This table gives calculated values, not measured ones: the density, lattice parameter a and lattice parameter b of 6 crystals of space group P2/m that contain bromine, obtained with PET-OMAD-S in UPET. The mean atomic mass column derives from the formula of each crystal, not from the calculations.

<table>
<tr><th>crystal</th><th>density (g/cm³)</th><th>a (Å)</th><th>b (Å)</th><th>mean atomic mass (u)</th></tr>
<tr><td>SnPbPBr</td><td>6.612</td><td>7.206</td><td>4.15</td><td>109.20</td></tr>
<tr><td>Sn2Pb2P2BrCl</td><td>6.426</td><td>7.184</td><td>4.14</td><td>103.64</td></tr>
<tr><td>InAgPBr</td><td>6.384</td><td>6.863</td><td>3.87</td><td>83.39</td></tr>
<tr><td>BaSrBrN</td><td>5.020</td><td>6.930</td><td>4.00</td><td>79.72</td></tr>
<tr><td>SrCaBrN</td><td>4.190</td><td>6.541</td><td>3.78</td><td>55.40</td></tr>
<tr><td>Li6BrF5</td><td>2.761</td><td>6.075</td><td>3.00</td><td>18.04</td></tr>
</table>

The largest lattice parameter a belongs to SnPbPBr (7.206 Å), the smallest to Li6BrF5 (6.075 Å). In this table the lattice parameter b rises strictly with the lattice parameter a, so both give one and the same order.